### Crystals of three elements: calculated band gaps

Below are band gaps of 10 crystals of three elements. They come from PBE+D3(BJ) calculations run in SIESTA. Before these calculations, the structures had been relaxed with r2SCAN+D3(BJ). The mean atomic mass is not a result of the calculations. It follows from the formula. Band gaps calculated with PBE+D3(BJ) are usually smaller than measured ones.

| crystal | structure | band gap (eV) | mean atomic mass (u) |
|---|---|---|---|
| AlBN2 | Imm2 | 2.4 | 16 |
| Al8Se5S3 | Cm | 1.2 | 44 |
| MgSn5O6 | P4mm | 0.4 | 59 |
| Ga8Se5S3 | Cm | 1.3 | 66 |
| Al3Ga5Se8 | P3m1 | 1.1 | 66 |
| Sn2SeS3 | C2/m | 1.2 | 69 |
| In8Se5S3 | Cm | 0.6 | 88 |
| In4Se3S | Cm | 0.6 | 91 |
| AsPTe3 | C2/m | 0.3 | 98 |
| Sb2Te2Se | R3m | 0.4 | 116 |

Of all entries, AlBN2 has the largest band gap (2.4 eV). AsPTe3 has the smallest (0.3 eV). Crystals with a larger band gap mostly have a lower mean atomic mass.

The tendency does not hold for Sn2SeS3 and MgSn5O6. Sn2SeS3 has a larger band gap (1.2 eV vs. 0.4 eV). Its mean atomic mass is nonetheless higher (69 u vs. 59 u). Averaged over the 3 crystals that contain aluminium, the band gap is 1.6 eV. The remaining crystals give 0.7 eV. The band gap in Al8Se5S3 1.2 eV, Ga8Se5S3 1.3 eV, In8Se5S3 0.6 eV is not monotonic. Yet only one element changes, down its group.